For 10 crystals of three elements the volume per atom, density, basal-plane phonon-limited electron mobility at 300 K and isotopically pure lattice thermal conductivity at 300 K were computed with r2SCAN, using VASP, and the results are listed below. For the mobility, the bands were fitted to HSE06 in VASP, and the electron–phonon couplings come from a GGA in Quantum ESPRESSO.

<table>
<tr><th>crystal</th><th>volume per atom (Å³)</th><th>density (g/cm³)</th><th>basal-plane phonon-limited electron mobility at 300 K (cm²/(V s))</th><th>lattice thermal conductivity at 300 K, single isotopes (W/(m K))</th></tr>
<tr><td>Sr2CaS3 (P-3m1)</td><td>26.1</td><td>3.30</td><td>58</td><td>7.7</td></tr>
<tr><td>GaAlP2 (I-42d)</td><td>20.4</td><td>3.23</td><td>358</td><td>45.8</td></tr>
<tr><td>Sr2CaSe3 (P-3m1)</td><td>29.3</td><td>4.27</td><td>55</td><td>8.6</td></tr>
<tr><td>MgZn2O3 (P-3m1)</td><td>9.6</td><td>5.85</td><td>259</td><td>9.2</td></tr>
<tr><td>GaAlN2 (I-42d)</td><td>10.9</td><td>4.75</td><td>1019</td><td>102.4</td></tr>
<tr><td>Al2CO (I-42d)</td><td>11.1</td><td>3.05</td><td>388</td><td>42.5</td></tr>
<tr><td>MgZrN2 (R-3m)</td><td>11.4</td><td>5.21</td><td>283</td><td>16.8</td></tr>
<tr><td>Sr2CaTe3 (P-3m1)</td><td>36.0</td><td>4.60</td><td>70</td><td>5.9</td></tr>
<tr><td>Mg2SeS (R-3m)</td><td>18.9</td><td>3.50</td><td>140</td><td>5.7</td></tr>
<tr><td>Al2CO (P-4m2)</td><td>11.1</td><td>3.08</td><td>318</td><td>54.3</td></tr>
</table>

The isotopically pure lattice thermal conductivity at 300 K is highest for GaAlN2, with 102.4 W/(m K), and lowest for Mg2SeS, with 5.7 W/(m K). The isotopically pure lattice thermal conductivity at 300 K and the basal-plane phonon-limited electron mobility at 300 K broadly move together here. A higher isotopically pure lattice thermal conductivity at 300 K usually means a higher basal-plane phonon-limited electron mobility at 300 K, though not in every case. Sr2CaSe3 and Mg2SeS are a case where the trend breaks. Although Sr2CaSe3 has the higher isotopically pure lattice thermal conductivity at 300 K, at 8.6 W/(m K) versus 5.7 W/(m K), its basal-plane phonon-limited electron mobility at 300 K is lower, at 55 cm²/(V s) versus 140 cm²/(V s). The series Sr2CaS3 7.7 W/(m K), Sr2CaSe3 8.6 W/(m K), Sr2CaTe3 5.9 W/(m K) changes one element down a group, but the isotopically pure lattice thermal conductivity at 300 K neither rises nor falls all the way.